Computed formation energy and lattice parameter a for crystals of space group P4/mmm that contain fluorine

Calculations with PBE+D3(BJ), performed in Quantum ESPRESSO 7.5, provide the formation energy and lattice parameter a of the 8 crystals of space group P4/mmm that contain fluorine shown below.

| crystal | formation energy (eV/atom) | a (Å) |
|---|---|---|
| HgSiF6 | -2.043 | 4.08 |
| SrLi4Se2F2 | -1.927 | 4.07 |
| HgSnF6 | -1.905 | 4.25 |
| Na4SrS2F2 | -1.841 | 4.24 |
| HgGeF6 | -1.777 | 4.13 |
| K4SrSe2F2 | -1.721 | 4.70 |
| HgPbF6 | -1.626 | 4.35 |
| Na4SrTe2F2 | -1.601 | 4.56 |

The largest lattice parameter a belongs to K4SrSe2F2 (4.70 Å), the smallest to SrLi4Se2F2 (4.07 Å). There is a general tendency for the lattice parameter a to be larger when the formation energy is higher.

Against this tendency, the lattice parameter a of HgGeF6 is smaller than that of HgSnF6, 4.13 Å as opposed to 4.25 Å, even though HgGeF6 has the higher formation energy of the two (-1.777 eV/atom as opposed to -1.905 eV/atom). In the series HgSiF6 4.08 Å, HgGeF6 4.13 Å, HgSnF6 4.25 Å, HgPbF6 4.35 Å, where one element is replaced by the next one down in the same group, the lattice parameter a rises at each step. Whether every one of these crystals can actually be made is not settled by such calculations. Some are known only on paper.